## Crystals of space group P-43m that contain oxygen: lattice parameter a and density

For this exercise I calculated the lattice parameter a and density of 6 crystals of space group P-43m that contain oxygen with rigid-ion Morse, running LAMMPS, and collected the results in the table below. The mean atomic mass in the table is not a result of the calculations. It follows from the formula alone.

| crystal | a (Å) | mean atomic mass (u) | density (g/cm³) |
|---|---|---|---|
| Zr3GeO8 | 5.0843 | 39.52 | 5.992 |
| CaZn3O4 | 4.7173 | 37.53 | 4.749 |
| Zr3TiO8 | 5.1046 | 37.46 | 5.612 |
| Zr3SiO8 | 5.0612 | 35.81 | 5.504 |
| MgZn3O4 | 4.5491 | 35.56 | 5.017 |
| Mg3ZnO4 | 4.5791 | 25.29 | 3.498 |

No crystal in the table has a lattice parameter a above that of Zr3TiO8 (5.1046 Å) or below that of MgZn3O4 (4.5491 Å). Crystals with a higher density mostly have a larger lattice parameter a as well.

Among the exceptions I count Zr3GeO8 and Zr3TiO8. Here the crystal with the higher density, Zr3GeO8 (5.992 g/cm³ against 5.612 g/cm³), has the smaller lattice parameter a (5.0843 Å against 5.1046 Å). The 3 crystals that contain zirconium have a mean lattice parameter a of 5.0834 Å. For the others the mean is 4.6152 Å.